Crystals with the half-Heusler structure: calculated Grüneisen parameter, entropy at 298 K, maximum zone-centre phonon frequency without LO shift and linear thermal expansion coefficient at 300 K

The table below lists the Grüneisen parameter, entropy at 298 K, maximum zone-centre phonon frequency without LO shift and linear thermal expansion coefficient at 300 K of 7 crystals with the half-Heusler structure, calculated with LDA in VASP.

| crystal | Grüneisen parameter at 300 K | entropy at 298 K (J/(K·mol of atoms)) | max. phonon at Γ, no LO shift (cm⁻¹) | linear thermal expansion at 300 K (×10⁻⁶/K) |
|---|---|---|---|---|
| MgNiSb | 1.70 | 31.1 | 263.41 | 12.51 |
| LiMgN | 1.37 | 13.1 | 509.08 | 12.06 |
| ZrPtSi | 1.57 | 29.1 | 269.13 | 6.13 |
| MgPtSb | 1.81 | 35.8 | 244.41 | 10.82 |
| LiZnN | 1.53 | 17.1 | 496.13 | 12.27 |
| HfPtSi | 1.56 | 31.0 | 267.55 | 5.94 |
| MgAgSb | 1.83 | 38.8 | 185.24 | 15.10 |

LiMgN has the highest maximum zone-centre phonon frequency without LO shift in the set, at 509.08 cm⁻¹, while the lowest maximum zone-centre phonon frequency without LO shift belongs to MgAgSb, at 185.24 cm⁻¹. The order of the crystals by entropy at 298 K is the order by maximum zone-centre phonon frequency without LO shift turned around, without a single exception. Among the crystals that contain antimony, 3 in number, the mean maximum zone-centre phonon frequency without LO shift is 231.02 cm⁻¹, against 385.47 cm⁻¹ among the others.